Properties of aluminium-doped crystals that contain oxygen: substitution energy, change in volume per atom and distance to the site's neighbours

This table contains substitution energy, change in volume per atom and distance to the site's neighbours of 10 aluminium-doped crystals that contain oxygen, computed at the PET-MAD-S 1.6 level with UPET 0.3.1.

```
crystal    crystal structure                                                               defect  substitution energy (eV)  change in volume (%)  mean distance to neighbours (Å)
Si3GeO8                 Cmmm                                           Al-doped, cell of 24 atoms                     1.245                   2.2                            1.870
SiGeO4                  Cmmm                                           Al-doped, cell of 48 atoms                     0.580                   1.1                            1.879
MgZn2O3                I-4m2  Al-doped, −2.4% biaxial strain in the (001) plane, cell of 30 atoms                    −0.932                  −1.2                            1.789
MgZnO2                  C2/m                                           Al-doped, cell of 36 atoms                    −2.148                  −0.3                            1.972
Mg3Zn2O5                R-3m                                           Al-doped, cell of 70 atoms                    −2.696                  −0.2                            1.962
Sc2GaInO6                 R3                                           Al-doped, cell of 40 atoms                    −2.853                  −0.8                            1.962
Ga4SnO8                 C2/m                                           Al-doped, cell of 26 atoms                    −2.903                  −0.9                            1.777
RuO2                P4_2/mnm                                           Al-doped, cell of 24 atoms                    −4.324                  −1.6                            1.912
RhO2                P4_2/mnm                                           Al-doped, cell of 24 atoms                    −4.995                  −1.6                            1.898
MgZn3CdO5                R3m                                           Al-doped, cell of 40 atoms                    −5.009                  −2.5                            1.783
```

Where the substitution energy is higher, the change in volume per atom is usually larger too. An exception is seen for Al-doped MgZn2O3 and Al-doped Mg3Zn2O5: Al-doped MgZn2O3 has the higher substitution energy of the two (−0.932 eV against −2.696 eV), yet its change in volume per atom is smaller (−1.2 % against −0.2 %). The largest change in volume per atom in the table is found for Al-doped Si3GeO8 (2.2 %), the smallest for Al-doped MgZn3CdO5 (−2.5 %). The defects are neutral, and their energies are given for atoms exchanged with the pure elements.